This table holds calculated volume per atom and density for 15 crystals of space group P4mm that contain oxygen. The method is PBE, and the program is the unnamed code. Unlike the other columns, mean atomic mass is taken from the formula rather than calculated.

| crystal | volume per atom (Å³) | mean atomic mass (u) | density (g/cm³) |
|---|---|---|---|
| Bi3SbO3 | 21.1 | 114 | 8.96 |
| SnPb5O6 | 22.3 | 104 | 7.77 |
| Bi2Te2O3 | 24.4 | 103 | 7.00 |
| SnPb3O4 | 21.8 | 101 | 7.65 |
| InCd3O | 29.6 | 94 | 5.24 |
| SnPbO2 | 20.4 | 89 | 7.30 |
| In3Cd3O2 | 26.6 | 89 | 5.57 |
| Ta2Si2O | 14.4 | 87 | 9.98 |
| Cd3CuO | 17.1 | 83 | 8.07 |
| Ta2SiO3 | 12.4 | 73 | 9.81 |
| La2O3 | 19.5 | 65 | 5.55 |
| Ga2Sn2O3 | 20.0 | 61 | 5.05 |
| GeSnO2 | 16.9 | 56 | 5.49 |
| Be3TeO2 | 13.7 | 31 | 3.78 |
| NaAl2O3 | 15.6 | 21 | 2.22 |

- Crystals with a larger volume per atom mostly have a higher mean atomic mass as well.
- Compare InCd3O with Bi3SbO3. With 29.6 Å³, InCd3O has the larger volume per atom (against 21.1 Å³), yet its mean atomic mass of 94 u is lower than the 114 u of Bi3SbO3.
- Ga2Sn2O3 likewise runs against the trend. Its volume per atom of 20.0 Å³ is larger than the 14.4 Å³ of Ta2Si2O, while its mean atomic mass of 61 u is lower than the 87 u of Ta2Si2O.
- The largest volume per atom belongs to InCd3O (29.6 Å³), the smallest to Ta2SiO3 (12.4 Å³).